### Calculated maximum gap near the Fermi level and maximum atomic spin moment for germanium vacancies

The table lists maximum gap near the Fermi level and maximum atomic spin moment for 15 germanium vacancies. All values were calculated with PBEsol in GPAW.

| crystal | crystal structure | defect | max. gap near the Fermi level (eV) | max. spin moment of an atom (μB) |
|---|---|---|---|---|
| Ge3Sn3N8 | R-3m | Ge vacancy (6-fold site), cell of 27 atoms | 0.3 | 0.19 |
| ZrGe3O8 | Pmmm | Ge vacancy (site 3 of 3), cell of 35 atoms | 1.1 | 0.45 |
| GeSnO4 | P-42_1m | Ge vacancy, cell of 23 atoms | 1.3 | 0.40 |
| SiGe5N8 | I-4 | Ge vacancy (site 1 of 2), cell of 27 atoms | 1.4 | 0.26 |
| GeO2 | P4_12_12 | Ge vacancy, cell of 23 atoms | 1.4 | 0.61 |
| Zn2GeSnO6 | R3 | Ge vacancy, cell of 39 atoms | 1.5 | 0.22 |
| Ge3SnO8 | P2 | Ge vacancy (site 1 of 3), cell of 23 atoms | 1.5 | 0.35 |
| Si3Ge3N8 | R-3m | Ge vacancy (6-fold site), cell of 27 atoms | 1.7 | 0.21 |
| MgZnGeO4 | Imma | Ge vacancy, cell of 27 atoms | 2.0 | 0.28 |
| SiGe3N4O2 | P1 | Ge vacancy (site 1 of 3), cell of 29 atoms | 2.1 | 0.39 |
| YNbGe2O8 | I-4 | Ge vacancy (site 1 of 2), cell of 23 atoms | 2.4 | 0.42 |
| SiGeO4 | P2_1 | Ge vacancy, cell of 23 atoms | 2.5 | 0.58 |
| Mg2GeSnO6 | R3 | Ge vacancy, cell of 39 atoms | 2.7 | 0.34 |
| MgGeO3 | R-3 | Ge vacancy, cell of 39 atoms | 3.2 | 0.35 |
| ZrHfGe2O8 | I-4 | Ge vacancy (site 1 of 2), cell of 23 atoms | 3.3 | 0.43 |

The largest maximum gap near the Fermi level belongs to the Ge vacancy in ZrHfGe2O8 (3.3 eV). The smallest maximum gap near the Fermi level belongs to the Ge vacancy in Ge3Sn3N8 (0.3 eV). Maximum gap near the Fermi level and maximum atomic spin moment do not follow each other in any clear way in this set. Group the crystals by whether they contain oxygen. There are 12 that do, with a mean maximum gap near the Fermi level of 2.1 eV. The others have a mean of 1.1 eV.